## Minimum direct gaps of crystals of space group P3m1 that contain sulfur

For 13 crystals of space group P3m1 that contain sulfur, the minimum direct gaps were obtained from HSE06 calculations in VASP and are collected in the following table. The atomic positions and cell parameters had been optimized with r2SCAN before these calculations were performed. No calculation is involved in the mean atomic mass, which is fixed by the formula of each compound.

| crystal | minimum direct gap (eV) | mean atomic mass (u) |
|---|---|---|
| Zn2BeSe2S | 3.08 | 55.0 |
| Mg2Zn4Se3S3 | 2.83 | 53.6 |
| MgZn3SeS3 | 2.81 | 49.4 |
| Zn3CdSeS3 | 2.49 | 60.5 |
| ZnCd2S3 | 2.32 | 64.4 |
| Mg2Cd4Se3S3 | 2.01 | 69.3 |
| Zn3HgSe2S2 | 1.81 | 77.3 |
| MgCd2Se2S | 1.78 | 73.2 |
| Cd2HgS3 | 1.37 | 86.9 |
| Zn2Hg2SeS3 | 1.22 | 88.4 |
| MgGeSnS3 | 0.83 | 52.0 |
| Mg2Hg4Se3S3 | 0.61 | 98.7 |
| Zn3HgTe2S2 | 0.20 | 89.5 |

The largest minimum direct gap in the table is found for Zn2BeSe2S (3.08 eV), and the smallest for Zn3HgTe2S2 (0.20 eV). A tendency for the minimum direct gap to be smaller in crystals whose mean atomic mass is higher can be seen in the table. An exception is found for Mg2Cd4Se3S3 and MgGeSnS3. The mean atomic mass of Mg2Cd4Se3S3 is higher (69.3 u against 52.0 u), yet its minimum direct gap is larger (2.01 eV against 0.83 eV).